### Computed bulk modulus, density, Debye temperature and longitudinal speed of sound of selected crystals that contain chlorine

This table reports calculated bulk modulus, density, Debye temperature and longitudinal speed of sound for 10 crystals that contain chlorine. The calculations used SevenNet-0 in SevenNet.

| crystal | structure | bulk modulus (GPa) | density (g/cm³) | elastic Debye temperature (K) | longitudinal speed of sound (km/s) |
|---|---|---|---|---|---|
| Sc3C2Cl | P-3m1 | 115.8 | 3.68 | 572 | 7.4 |
| CaCl2 | fluorite | 37.8 | 2.39 | 237 | 4.6 |
| LaLuPCl | R3m | 58.7 | 6.50 | 215 | 3.7 |
| Rb4ClF3 | Pm-3m | 18.7 | 3.22 | 206 | 3.3 |
| KCl | rock salt | 13.2 | 1.91 | 194 | 3.4 |
| Ba2SiN2Cl2 | C2/m | 26.8 | 3.58 | 191 | 3.4 |
| CsCdCl3 | cubic perovskite | 31.1 | 3.83 | 190 | 3.5 |
| Cs3Mg3BrCl8 | Cm | 19.1 | 3.15 | 180 | 3.1 |
| Cs2CdPbBr3Cl3 | Pmmm | 24.8 | 4.21 | 145 | 2.9 |
| Cs3RbLi2In2Cl12 | R3m | 14.9 | 3.27 | 137 | 2.6 |

Crystals with a higher bulk modulus tend to have a higher longitudinal speed of sound. Comparing Cs2CdPbBr3Cl3 with KCl gives a counterexample. The bulk modulus of Cs2CdPbBr3Cl3 (24.8 GPa) exceeds that of KCl (13.2 GPa), while the longitudinal speed of sound of Cs2CdPbBr3Cl3 (2.9 km/s) is lower than that of KCl (3.4 km/s). With 115.8 GPa, Sc3C2Cl shows the highest bulk modulus of the crystals listed, whereas KCl shows the lowest bulk modulus, 13.2 GPa.

Calculations of this kind do not establish whether all of these crystals can be made, and some of them exist only on paper.